### Minimum direct gap and formation energy of crystals of four elements

Values of minimum direct gap and formation energy for 13 crystals of four elements. They were calculated in GPAW with PBEsol.

| crystal | structure | minimum direct gap (eV) | formation energy (eV/atom) |
|---|---|---|---|
| LaLuAl2O6 | I-42m | 3.79 | -3.313 |
| LaMgScO4 | Aem2 | 3.56 | -3.138 |
| KYTi2O6 | P4/mmm | 2.04 | -3.067 |
| SrMgTi2O6 | P4mm | 2.31 | -3.001 |
| ZrAl2PbO6 | Imm2 | 3.06 | -2.656 |
| Ti2AlAuO6 | Pmm2 | 1.41 | -2.243 |
| Sr2ZrHfN4 | C2/m | 0.68 | -1.475 |
| Sc3AlIn2N6 | C2/m | 1.32 | -1.131 |
| Ge2SeSO6 | Pm | 2.67 | -1.024 |
| Li2GaInS4 | I-42m | 1.98 | -0.986 |
| SrCu2SiS4 | I-42m | 1.32 | -0.922 |
| ZrGePb2N4 | Cm | 2.24 | -0.305 |
| CdCu2SiTe4 | Ama2 | 0.20 | -0.115 |

- The formation energy mostly runs against the minimum direct gap. A larger minimum direct gap tends to mean a lower formation energy.
- Compare ZrGePb2N4 with Sr2ZrHfN4. ZrGePb2N4 has the larger minimum direct gap (2.24 eV against 0.68 eV), but its formation energy is higher (-0.305 eV/atom against -1.475 eV/atom).
- Mean formation energy: -2.635 eV/atom for the 7 crystals that contain oxygen, -0.822 eV/atom for the rest.